## Calculated minimum direct gaps for crystals that contain potassium

The table below lists the minimum direct gaps of 9 crystals that contain potassium, calculated with PBE in GPAW. The crystal structures were relaxed beforehand with PBEsol. The mean atomic mass column is derived from the formula of each crystal, not calculated. Calculations of this kind do not show whether all of these crystals can be made. Some of them exist only on paper.

```
crystal            mean atomic mass (u)  minimum direct gap (eV)
K2VAgSe4 (Fddd)                   69.11                     1.06
K2HfSb2S6 (P-3)                   62.96                     1.83
K2GaAgF6 (Fm-3m)                  36.98                     2.12
K3NaCr2O8 (P-3m1)                 26.59                     2.98
KLaHf2O6 (P4/mmm)                 63.10                     3.69
KScHf2O6 (Amm2)                   53.70                     3.71
KClO3 (P2_1/m)                    24.51                     5.55
KAl2TlF8 (Cmmm)                   37.45                     5.89
KBe2BO3F2 (R32)                   17.10                     6.29
```

The largest minimum direct gap in the table belongs to KBe2BO3F2, with 6.29 eV. The smallest belongs to K2VAgSe4, with 1.06 eV. The mean atomic mass and the minimum direct gap tend to run in opposite directions: where the mean atomic mass is higher, the minimum direct gap is usually smaller. The trend does not hold for every pair. KLaHf2O6 has the higher mean atomic mass (63.10 u against 36.98 u), yet its minimum direct gap is larger than that of K2GaAgF6 (3.69 eV against 2.12 eV). Likewise, KScHf2O6 has a higher mean atomic mass than K3NaCr2O8, 53.70 u against 26.59 u, while the minimum direct gap of KScHf2O6 is larger than that of K3NaCr2O8, 3.71 eV against 2.98 eV. With mean atomic mass values of 36.98 u and 37.45 u, K2GaAgF6 and KAl2TlF8 are almost equal in this respect. Their minimum direct gaps, 2.12 eV and 5.89 eV, differ clearly.